The table lists the density of states near the Fermi level and maximum atomic spin moment of 12 films with (110) faces, calculated with PBE in SIESTA 5.4.2.

\begin{tabular}{lrrrr}
\hline
crystal & crystal structure & film & DOS within 0.2 eV of the Fermi level (states/eV per atom) & max. spin moment of an atom (μB) \\
\hline
NiPdPt2(110) & Pmmm & 6.7 Å & 1.77 & 1.0 \\
FeNi2Pt(110) & Pmmm & 8.5 Å & 1.07 & 3.1 \\
FeNi(110) & P4/mmm & 5.3 Å & 1.02 & 3.0 \\
Zr2Fe3Rh5(110) & – & 11 Å, Zr at the surface & 0.99 & 3.2 \\
Co2Cu(110) & I4/mmm & 5.4 Å & 0.93 & 1.9 \\
ZrMnInAu(110) & P4mm & 4.9 Å & 0.82 & 3.6 \\
FeCo2Si(110) & Heusler & 4.0 Å & 0.82 & 3.0 \\
FePd3(110) & Pmmm & 8.9 Å & 0.77 & 3.4 \\
MnNi2Sn(110) & Heusler & 4.3 Å & 0.77 & 4.1 \\
CoCu2Ag(110) & P4/mmm & 3.8 Å & 0.60 & 1.8 \\
CoNiSi2(110) & Pmm2 & 6.6 Å & 0.59 & 0.3 \\
ZrTi3VN5(110) & I4mm & 6.5 Å & 0.43 & 1.1 \\
\hline
\end{tabular}

The highest density of states near the Fermi level in the table belongs to NiPdPt2(110), at 1.77 states/eV per atom, and the lowest density of states near the Fermi level to ZrTi3VN5(110), at 0.43 states/eV per atom. No consistent trend connects the maximum atomic spin moment with the density of states near the Fermi level in this table.